Band gap, effective hole mass, effective electron mass and mean nearest-neighbour distance of crystals of space group R-3

The values in the following table are band gap, effective hole mass, effective electron mass and mean nearest-neighbour distance for 7 crystals of space group R-3, all computed with LDA in SIESTA.

\begin{tabular}{lrrrr}
\hline
crystal & band gap (eV) & hole mass (mₑ) & electron mass (mₑ) & mean nearest-neighbour distance (Å) \\
\hline
TiZnI6 & 0.304 & 0.3 & 1.1 & 2.73 \\
ZrHf2S6 & 0.471 & 0.5 & 0.5 & 2.51 \\
CdSnO3 & 0.985 & 2.4 & 0.2 & 2.09 \\
HfSnO3 & 2.046 & 0.6 & 1.0 & 2.08 \\
Li2TaNbO6 & 2.814 & 1.6 & 0.6 & 1.96 \\
MgGeO3 & 3.803 & 2.0 & 0.3 & 1.90 \\
Li8PtO6 & 2.221 & 2.3 & 3.1 & 1.89 \\
\hline
\end{tabular}

Of all entries, MgGeO3 shows the largest band gap (3.803 eV) and TiZnI6 the smallest (0.304 eV). In most pairs of crystals, the one with the larger band gap has the smaller mean nearest-neighbour distance. For Li2TaNbO6 and Li8PtO6 the order is different: Li2TaNbO6 has the larger band gap (2.814 eV versus 2.221 eV), while its mean nearest-neighbour distance (1.96 Å) is larger than that of Li8PtO6 (1.89 Å). With LDA, calculated band gaps tend to come out smaller than the measured values.